# Densities of states near the Fermi level in a set of crystals that contain oxygen

The table below gives the densities of states near the Fermi level of 10 crystals that contain oxygen, calculated with r2SCAN+rVV10 in VASP. The crystal structures were relaxed beforehand with LDA, a different method from the one used for the values here. The mean atomic mass is not a calculated result but follows directly from the chemical formula.

```
crystal    structure  mean atomic mass (u)  DOS within 0.2 eV of the Fermi level (states/eV per atom)
WO2           rutile                 71.95                                                       0.23
La2TiRuO6     P4/mmm                 52.28                                                       0.22
WTeSe3O3        Cmm2                 74.54                                                       0.58
LiInO         P4/mmm                 45.92                                                       0.12
TiMnPb2O6     P4/mmm                 61.32                                                       0.09
CaVPbO4         I4mm                 51.75                                                       0.23
SrCaVO4         I4mm                 34.66                                                       0.27
BaCaVO4         I4mm                 41.76                                                       0.33
VWO4            Cmmm                 49.80                                                       0.54
TiWO5           Amm2                 44.53                                                       0.07
```

The density of states near the Fermi level and the mean atomic mass do not appear to be related in any consistent way here. Splitting the table, the 3 entries that contain titanium average 0.13 states/eV per atom in density of states near the Fermi level, compared with 0.33 states/eV per atom for the others.